**Results for films that contain gallium: electron affinity, ionisation energy and band gap**

Calculations with PW91 in GPAW gave the electron affinity, ionisation energy and band gap of the 8 films that contain gallium listed here. Structural relaxation had been done earlier with PBE, and those structures were used as input.

| crystal | crystal structure | film | electron affinity (eV) | ionisation energy (eV) | band gap (eV) |
|---|---|---|---|---|---|
| Ga2O3(0001) | R-3c | 6.8 Å | 4.29 | 7.2 | 2.898 |
| AgGaS2(110) | I-42d | 8.2 Å | 4.39 | 6.0 | 1.614 |
| GaN(110) | zinc blende | 8.0 Å | 4.35 | 5.8 | 1.460 |
| Ga2AsP(110) | Pmc2_1 | 10.3 Å | 3.88 | 5.1 | 1.256 |
| Ga2S3(11-20) | R-3c | 9.3 Å | 5.72 | 6.4 | 0.661 |
| Al4Ga6Bi5Sb5(11-20) | – | 9 Å, Bi at the surface | 3.51 | 4.1 | 0.597 |
| Ga5AsP4(100) | Imm2 | 5.9 Å | 4.90 | 5.4 | 0.494 |
| CaGa2As2(11-20) | R-3m | 8.1 Å | 3.53 | 3.8 | 0.252 |

At 2.898 eV, Ga2O3(0001) showed the largest band gap of the table. CaGa2As2(11-20) showed the smallest band gap, at 0.252 eV. As a tendency, the band gap was larger for crystals with a higher ionisation energy.

Ga2S3(11-20) and GaN(110) did not follow this tendency. Ga2S3(11-20) had the higher ionisation energy of the two (6.4 eV against 5.8 eV), but its band gap of 0.661 eV was smaller than the 1.460 eV of GaN(110). The 3 crystals that contain arsenic had a mean band gap of 0.667 eV, the others one of 1.446 eV.